### Values of minimum optical phonon frequency, maximum zone-centre phonon frequency without LO shift and mean nearest-neighbour distance for crystals of space group I4/mmm

Each row of the table is one of 18 crystals of space group I4/mmm. The columns hold minimum optical phonon frequency, maximum zone-centre phonon frequency without LO shift and mean nearest-neighbour distance, and these were computed in MACE 0.3.16 with MACE-MPA-0.

| crystal | min. optical phonon at Γ (cm⁻¹) | max. phonon at Γ, no LO shift (cm⁻¹) | mean nearest-neighbour distance (Å) |
|---|---|---|---|
| Ca3SeO2 | -104 | 392 | 2.40 |
| Ag3Pd | 108 | 163 | 2.89 |
| MoSn2 | 82 | 136 | 2.91 |
| P2TeO2 | -385 | 380 | 2.28 |
| Al2Co | 212 | 437 | 2.50 |
| SiPb2O4 | -59 | 655 | 2.04 |
| Ta2NbC3 | 113 | 608 | 2.23 |
| Sr3SeO2 | -106 | 341 | 2.58 |
| NdAu2Sn2 | -44 | 202 | 2.91 |
| HfNb3N4 | -119 | 474 | 2.22 |
| Rb5Sr2As3 | 32 | 125 | 3.47 |
| InNi4Sn2Sb | -99 | 177 | 2.63 |
| Zr2HfSe6 | 31 | 174 | 2.84 |
| TaNb6 | 24 | 208 | 2.87 |
| Co4Ni3 | 98 | 251 | 2.48 |
| TaPt2 | 114 | 168 | 2.76 |
| MgIn2 | 47 | 173 | 3.19 |
| Sn5Te4Se | -67 | 133 | 3.12 |

Sorting the rows by maximum zone-centre phonon frequency without LO shift reveals a pattern. Crystals whose maximum zone-centre phonon frequency without LO shift is higher tend to have a mean nearest-neighbour distance that is smaller, though not in every case. NdAu2Sn2 and TaPt2 go against this tendency. NdAu2Sn2 has the higher maximum zone-centre phonon frequency without LO shift of the two (202 cm⁻¹ and 168 cm⁻¹), but its mean nearest-neighbour distance of 2.91 Å is larger than that of TaPt2, which is 2.76 Å. Likewise, compare MgIn2 with MoSn2. The maximum zone-centre phonon frequency without LO shift is higher for MgIn2, at 173 cm⁻¹ rather than 136 cm⁻¹. The mean nearest-neighbour distance does not follow this order. It is larger for MgIn2, 3.19 Å against 2.91 Å. Rb5Sr2As3 has the largest mean nearest-neighbour distance in the table, 3.47 Å. At the other end, SiPb2O4 has the smallest mean nearest-neighbour distance, 2.04 Å.

In this table, a negative phonon frequency stands for an imaginary one. An imaginary frequency means the structure is not stable in this form.